## Films with (10-11) faces and their calculated electron affinity and ionisation energy

For 10 films with (10-11) faces, the electron affinity and ionisation energy were calculated with HSE06, using the unnamed plane-wave code, and the results are collected in the table.

```
crystal,crystal structure,film,electron affinity (eV),ionisation energy (eV)
Si(10-11),P6_3/mmc,"13.2 Å, H-capped",3.6,4.9
Hf2CN4(10-11),P-3m1,14.2 Å,2.5,6.2
TiZnO3(10-11),R-3,8.4 Å,3.2,7.7
ZnGeO3(10-11),R-3,8.2 Å,4.7,8.2
CaSnO3(10-11),R-3,9.1 Å,2.2,6.0
GeO2(10-11),P3_121,13.8 Å,6.5,8.7
MgGeO3(10-11),R-3,8.2 Å,2.8,7.0
CoAs2O6(10-11),P-31m,6.1 Å,4.6,8.4
MgZn2N2(10-11),P-3m1,5.1 Å,3.0,4.2
SrMg2As2(10-11),P-3m1,6.8 Å,2.1,4.2
```

The largest electron affinity in this set belongs to GeO2(10-11) (6.5 eV) and the smallest to SrMg2As2(10-11) (2.1 eV). The electron affinity and the ionisation energy move mostly in the same direction: a larger electron affinity usually goes with a higher ionisation energy. The tendency does not hold for Si(10-11) compared with MgGeO3(10-11). With 3.6 eV its electron affinity is larger than the 2.8 eV of MgGeO3(10-11), while its ionisation energy of 4.9 eV is lower than 7.0 eV. Splitting the table into the 3 crystals that contain germanium and the rest gives mean electron affinity values of 4.7 eV and 3.0 eV.